The volume per atom and density of 13 crystals of space group R-3m appear in the table that follows. They come from calculations with PBE, carried out in the unnamed plane-wave code. We should add that the mean atomic mass comes from the formula of each crystal rather than from the calculations.

| crystal | mean atomic mass (u) | volume per atom (Å³) | density (g/cm³) |
|---|---|---|---|
| NaCa | 31.53 | 40.92 | 1.280 |
| Na2Al2O | 23.19 | 22.02 | 1.749 |
| RbGe2 | 76.91 | 30.71 | 4.159 |
| Ga2P3 | 46.47 | 17.41 | 4.434 |
| SnCl | 77.08 | 25.35 | 5.049 |
| Na2Hg2Se3 | 97.72 | 28.44 | 5.706 |
| Zr3SiO | 63.55 | 16.99 | 6.213 |
| BaNb2 | 107.71 | 25.88 | 6.911 |
| IrRuSi3 | 75.51 | 16.84 | 7.444 |
| VSn | 84.83 | 18.28 | 7.707 |
| Fe | 55.84 | 12.00 | 7.728 |
| BBi | 109.89 | 18.44 | 9.896 |
| Ag | 107.87 | 17.96 | 9.973 |

The density is highest for Ag (9.973 g/cm³) and lowest for NaCa (1.280 g/cm³). As a general tendency, where the mean atomic mass is higher, the density is higher too. Compare Na2Hg2Se3 with Fe. The mean atomic mass of Na2Hg2Se3 is higher (97.72 u against 55.84 u), while its density is lower (5.706 g/cm³ against 7.728 g/cm³). The lower density of Na2Hg2Se3 compared with Fe, despite its heavier atoms, comes from its larger volume per atom, 28.44 Å³ against 12.00 Å³. Density is mean atomic mass over volume per atom, so nothing more is needed to explain it.